Below are 8 films that contain oxygen. The ionisation energy and band gap in the table come from PBEsol+U calculations run in SIESTA 5.4.2. All geometries come from an earlier relaxation with PBEsol.

```
crystal           crystal structure    film  ionisation energy (eV)  band gap (eV)
AlInCu2O4(11-20)              P-3m1   6.1 Å                    5.10            0.8
HfTiO4(100)                  Pmn2_1   3.9 Å                    7.47            4.5
Li2MnO2(0001)                 P-3m1  10.5 Å                    2.46            1.9
TiO2(001)                      Pnma  18.1 Å                    6.19            3.1
ScInCu2O4(010)                 C2/m   6.5 Å                    4.81            1.1
Cu2O(111)                     Pn-3m   9.8 Å                    5.13            0.8
ZrTiO4(010)                    P2/c   5.1 Å                    7.90            3.9
AlCuO2(100)                  Pna2_1   7.8 Å                    5.69            1.6
```

Averaged over the 3 entries that contain titanium, the band gap is 3.8 eV. The remaining crystals average 1.2 eV. There is a tendency for the band gap to be larger where the ionisation energy is higher. Cu2O(111) and Li2MnO2(0001) go against this: the ionisation energy of Cu2O(111) is higher (5.13 eV against 2.46 eV), yet its band gap is smaller (0.8 eV against 1.9 eV).